## Exercise: density of states at the Fermi level and net spin moment per atom across crystals that contain ruthenium

In this exercise we work with 12 crystals that contain ruthenium, whose density of states at the Fermi level and net spin moment per atom were computed at the PBE level in SIESTA.

```
crystal       structure  DOS at the Fermi level (states/eV per atom)  net moment per atom (μB)
Ni2Ru      antifluorite                                        1.691                     0.954
Co2Ru      antifluorite                                        1.204                     0.804
Ag2Ru      antifluorite                                        0.468                     0.629
Cu2Ru      antifluorite                                        0.596                     0.564
CoNiRu             I4mm                                        1.398                     0.556
Sr2ZrRuO6          I4/m                                        0.283                     0.200
Sr2ZrRuO6        P4/mmm                                        0.285                     0.199
Ca2TiRuO6          I4/m                                        0.260                     0.199
Ba2TiRuO6         Fm-3m                                        0.234                     0.197
Sr2TiRuO6          I4/m                                        0.228                     0.196
TiRuPb2O6          I4/m                                        0.266                     0.195
La2AlRuO6        P4/mmm                                        0.337                     0.061
```

Next, set density of states at the Fermi level against net spin moment per atom. On the whole, the crystals with a higher density of states at the Fermi level are those with a larger net spin moment per atom. Compare La2AlRuO6 with Ca2TiRuO6. With 0.337 states/eV per atom against 0.260 states/eV per atom, La2AlRuO6 has the higher density of states at the Fermi level, and still its net spin moment per atom is smaller: 0.061 μB against 0.199 μB. The density of states at the Fermi level ranges from 0.228 states/eV per atom for Sr2TiRuO6 up to 1.691 states/eV per atom for Ni2Ru. Averaged over the 7 crystals that contain oxygen, the density of states at the Fermi level comes to 0.270 states/eV per atom, compared with 1.071 states/eV per atom for the rest.